What follows is a table of 7 point defects in crystals that contain nitrogen. For each, the maximum shift of a host atom, outward shift of the neighbours and defect formation energy come from calculations with SevenNet-0+D3(BJ), carried out in SevenNet.

```json
[
  {"crystal": "Si2N2O", "crystal structure": "Cmc2_1", "defect": "O vacancy, cell of 29 atoms", "max. shift of a host atom (Å)": 0.30, "mean outward shift of neighbours (Å)": -0.3, "defect formation energy (eV)": 6.70},
  {"crystal": "Sc2Al3GaN6", "crystal structure": "Cm", "defect": "N vacancy (next to 1 Al, 1 Ga and 2 Sc), cell of 35 atoms", "max. shift of a host atom (Å)": 0.26, "mean outward shift of neighbours (Å)": -0.1, "defect formation energy (eV)": 4.23},
  {"crystal": "AgNO2", "crystal structure": "Imm2", "defect": "Ag vacancy, cell of 31 atoms", "max. shift of a host atom (Å)": 0.66, "mean outward shift of neighbours (Å)": 0.0, "defect formation energy (eV)": -0.13},
  {"crystal": "TiBrN", "crystal structure": "Pmmn", "defect": "Br vacancy, cell of 23 atoms", "max. shift of a host atom (Å)": 0.19, "mean outward shift of neighbours (Å)": 0.1, "defect formation energy (eV)": 2.37},
  {"crystal": "Al3NO3", "crystal structure": "R-3m", "defect": "Al vacancy (next to 1 N and 3 O), cell of 27 atoms", "max. shift of a host atom (Å)": 0.14, "mean outward shift of neighbours (Å)": 0.1, "defect formation energy (eV)": 9.82},
  {"crystal": "AlGa2N3", "crystal structure": "Imm2", "defect": "Al vacancy, cell of 29 atoms", "max. shift of a host atom (Å)": 0.15, "mean outward shift of neighbours (Å)": 0.1, "defect formation energy (eV)": 9.90},
  {"crystal": "ScAlGa2N4", "crystal structure": "P3m1", "defect": "Ga vacancy (site 1 of 2), cell of 31 atoms", "max. shift of a host atom (Å)": 0.22, "mean outward shift of neighbours (Å)": 0.2, "defect formation energy (eV)": 7.17}
]
```

No crystal here exceeds the Al vacancy in AlGa2N3 in defect formation energy, which reaches 9.90 eV, and none falls below the Ag vacancy in AgNO2, at −0.13 eV. There is a general tendency in the table for a higher defect formation energy to go along with a smaller maximum shift of a host atom. The tendency does not hold everywhere. Compared with the Br vacancy in TiBrN, the O vacancy in Si2N2O has a higher defect formation energy (6.70 eV against 2.37 eV) but a larger maximum shift of a host atom (0.30 Å against 0.19 Å).

All defects are treated as neutral, with energies given for atoms exchanged with the pure elements.